The band gaps given below for 6 crystals of space group P4/nmm were obtained from r2SCANh calculations performed with VASP 6.6.1. All calculations used structures that had been relaxed beforehand with r2SCAN. The mean atomic mass requires no calculation, being determined by the composition of each crystal.

| crystal | mean atomic mass (u) | band gap (eV) |
|---|---|---|
| CsCdP | 92 | 1.18 |
| RbCdP | 76 | 1.38 |
| SrCuTeF | 74 | 2.51 |
| KCdP | 61 | 1.49 |
| NaZnP | 40 | 1.83 |
| NaMgP | 26 | 2.80 |

The values of band gap span the interval between 1.18 eV, for CsCdP, and 2.80 eV, for NaMgP. There is a general tendency for the mean atomic mass to decrease as the band gap increases. A comparison of SrCuTeF and KCdP runs against this tendency. SrCuTeF has the larger band gap of the two (2.51 eV against 1.49 eV), while its mean atomic mass (74 u) is higher than that of KCdP (61 u). In the series KCdP 1.49 eV, RbCdP 1.38 eV, CsCdP 1.18 eV, only one element is replaced by the next heavier member of its group, and the band gap diminishes with every substitution. Of the crystals listed, 3 contain cadmium. Their band gap averages 1.35 eV, whereas the remaining crystals average 2.38 eV.